## Table of densities of states near the Fermi level: crystals that contain gallium

For 14 crystals that contain gallium, the densities of states near the Fermi level below were computed with SCAN using GPAW 26.7.0. Each structure was first relaxed with r2SCAN. No calculation is needed for the mean atomic mass: the formula gives it.

```
crystal            mean atomic mass (u)  DOS within 0.2 eV of the Fermi level (states/eV per atom)
GaInAsN (R3m)                      68.4                                                       0.08
GaInSbAs (R3m)                     95.3                                                       0.09
Ga4CoIr3 (Im-3m)                  114.3                                                       0.23
NaGaTeSe (P4mm)                    74.8                                                       0.32
Ga2Re (P6_3/mmc)                  108.6                                                       0.33
MnGa2 (P4/mmm)                     64.8                                                       0.35
GaP (WC type)                      50.3                                                       0.35
GaIn3 (Cmmm)                      103.5                                                       0.38
GaAgTeSe (P4mm)                    96.0                                                       0.38
Ga2TeS (R-3m)                      74.8                                                       0.42
Ga4NiIr3 (Im-3m)                  114.3                                                       0.46
GaSb (rock salt)                   95.7                                                       0.53
LiGa2Ge (Heusler)                  54.8                                                       0.57
HfTi5Ga4 (P4/m)                    69.7                                                       1.05
```

The mean atomic mass does not follow the density of states near the Fermi level in any clear way here. The density of states near the Fermi level ranges from 0.08 states/eV per atom for GaInAsN to 1.05 states/eV per atom for HfTi5Ga4. Mean density of states near the Fermi level: 0.18 states/eV per atom for the 3 crystals that contain indium, 0.45 states/eV per atom for the rest.